### Calculated minimum direct gap, effective hole mass and volume per atom for crystals that contain aluminium

The table below lists 11 crystals that contain aluminium with their minimum direct gap, effective hole mass and volume per atom. All of these values come from PBE calculations run in VASP. One caution: from calculations like these we cannot tell whether all of these crystals can be made, and some of them exist only on paper.

| crystal | minimum direct gap (eV) | hole mass (mₑ) | volume per atom (Å³) |
|---|---|---|---|
| AlBiO3 (R32) | 1.3 | 1.0 | 12.529 |
| Al5Ga2BN8 (P3m1) | 2.9 | 0.7 | 10.367 |
| YScAl2O6 (R32) | 4.0 | 0.9 | 10.046 |
| Al5P4N (Imm2) | 0.6 | 0.4 | 18.353 |
| Al5AsP4 (I-4m2) | 1.7 | 0.3 | 21.368 |
| ZrAl2PbO6 (R32) | 2.9 | 1.4 | 10.772 |
| Y3Al2BN6 (P3m1) | 1.9 | 3.4 | 13.795 |
| Al2Ga3BN6 (P3m1) | 2.6 | 0.6 | 10.457 |
| AlGa3P4 (R3m) | 1.7 | 0.3 | 20.849 |
| AlGa2TlP4 (Pm) | 0.7 | 0.2 | 22.508 |
| AlGaPN (Pmc2_1) | 0.8 | 0.4 | 15.409 |

Of all the crystals here, AlGa2TlP4 has the largest volume per atom, at 22.508 Å³, and YScAl2O6 has the smallest, at 10.046 Å³. As a rough pattern, crystals with a larger volume per atom tend to have a smaller minimum direct gap, though not every pair follows it.

Not every pair fits. For Al5AsP4 the volume per atom is 21.368 Å³ and for AlGaPN it is 15.409 Å³, so Al5AsP4 is ahead there. Its minimum direct gap, however, is larger: 1.7 eV for Al5AsP4, 0.8 eV for AlGaPN. If we split the table, the 5 crystals that contain phosphorus average 19.697 Å³ in volume per atom, and the others average 11.328 Å³.